**Crystals of space group Fmm2 that contain boron, with formation energy, mean nearest-neighbour distance and maximum zone-centre phonon frequency without LO shift**

Given below are formation energy, mean nearest-neighbour distance and maximum zone-centre phonon frequency without LO shift of 8 crystals of space group Fmm2 that contain boron, as calculated with PET-OMat-S using UPET 0.3.1.

| crystal | formation energy (eV/atom) | mean nearest-neighbour distance (Å) | max. phonon at Γ, no LO shift (cm⁻¹) |
|---|---|---|---|
| Fe3PtB2 | −0.1779 | 2.213 | 497.52 |
| Fe3PdB2 | −0.1287 | 2.208 | 479.14 |
| Fe2NiRuB2 | −0.1626 | 2.184 | 509.28 |
| MnFe2NiB2 | −0.2863 | 2.151 | 531.93 |
| Fe3NiB2 | −0.2726 | 2.142 | 522.56 |
| Fe3CoB2 | −0.2980 | 2.139 | 541.28 |
| MnCoNi2B2 | −0.2790 | 2.130 | 517.29 |
| CoNi3B2 | −0.2596 | 2.120 | 492.24 |

The formation energy ranges from −0.2980 eV/atom for Fe3CoB2 to −0.1287 eV/atom for Fe3PdB2. A higher maximum zone-centre phonon frequency without LO shift mostly goes with a lower formation energy here. Against this trend, the formation energy of Fe2NiRuB2 (−0.1626 eV/atom) is higher than that of CoNi3B2 (−0.2596 eV/atom), even though the maximum zone-centre phonon frequency without LO shift of Fe2NiRuB2 (509.28 cm⁻¹) is higher than that of CoNi3B2 (492.24 cm⁻¹).